**Crystals of space group Cmmm: formation energy, minimum direct gap and mean nearest-neighbour distance**

This section treats 9 crystals of space group Cmmm. The table gives their formation energy, minimum direct gap and mean nearest-neighbour distance, each computed with r2SCAN+D3(BJ)-ATM in the unnamed plane-wave code.

| crystal | formation energy (eV/atom) | minimum direct gap (eV) | mean nearest-neighbour distance (Å) |
|---|---|---|---|
| SrCaHf2O6 | -3.645 | 4.3 | 2.16 |
| ZrHfO4 | -3.746 | 4.2 | 2.09 |
| SiGeO4 | -2.370 | 4.1 | 1.80 |
| SrCaZr2O6 | -3.582 | 3.9 | 2.17 |
| Ta2O5 | -3.078 | 3.3 | 1.93 |
| Sc2TaNbO8 | -3.393 | 2.8 | 1.99 |
| Ba3Ti2SnO9 | -3.138 | 2.8 | 2.15 |
| HfTiO4 | -3.529 | 2.7 | 1.98 |
| SrCaTi2O6 | -3.472 | 2.6 | 2.06 |

Crystals with a higher formation energy mostly have a smaller mean nearest-neighbour distance. One exception concerns Ba3Ti2SnO9 and HfTiO4: Ba3Ti2SnO9 has the higher formation energy, -3.138 eV/atom compared with -3.529 eV/atom, but its mean nearest-neighbour distance, 2.15 Å, is larger than the 1.98 Å of HfTiO4. Replacing one element by the next heavier member of its group does not shift the mean nearest-neighbour distance consistently: SrCaTi2O6 2.06 Å, SrCaZr2O6 2.17 Å, SrCaHf2O6 2.16 Å.